**Computed Debye temperature, maximum zone-centre phonon frequency without LO shift and elastic constant C33 of crystals of space group P4/mmm**

The following table presents the Debye temperature, maximum zone-centre phonon frequency without LO shift and elastic constant C33 of 13 crystals of space group P4/mmm, as calculated with PET-OMAD-S using UPET.

| crystal | elastic Debye temperature (K) | max. phonon at Γ, no LO shift (cm⁻¹) | C33 (GPa) |
|---|---|---|---|
| TaNbC2 | 531.0 | 606.2 | 603 |
| HfTaCN | 483.1 | 606.5 | 577 |
| HfNb2N3 | 565.3 | 628.3 | 565 |
| AgIr3 | 350.8 | 213.5 | 341 |
| ZnPt | 289.0 | 201.3 | 231 |
| TiTaNbAl5 | 451.7 | 320.6 | 206 |
| Ti2AlRu | 386.1 | 327.6 | 172 |
| CaMg2BiN | 388.1 | 383.7 | 140 |
| SrAgO2 | 366.7 | 562.7 | 119 |
| LaSc2S4I | 210.7 | 302.6 | 64 |
| KZn4As3 | 216.4 | 224.6 | 50 |
| Cs2InTlCl6 | 153.2 | 253.9 | 46 |
| LuYMg6 | 253.5 | 218.7 | 42 |

The table shows a tendency for the elastic constant C33 to increase along with the Debye temperature, such that crystals with a higher Debye temperature mostly have a higher elastic constant C33. A counterexample is provided by CaMg2BiN and AgIr3. With a Debye temperature of 388.1 K, CaMg2BiN exceeds the 350.8 K of AgIr3 in this respect, yet its elastic constant C33 is lower: 140 GPa, as opposed to 341 GPa for AgIr3. Another exception concerns Ti2AlRu, whose Debye temperature of 386.1 K is higher than the 289.0 K of ZnPt, while its elastic constant C33 of 172 GPa is nonetheless lower than the 231 GPa of ZnPt. Among the crystals in the table, 3 contain niobium. Their mean Debye temperature is 516.0 K, compared with 309.8 K for the remainder.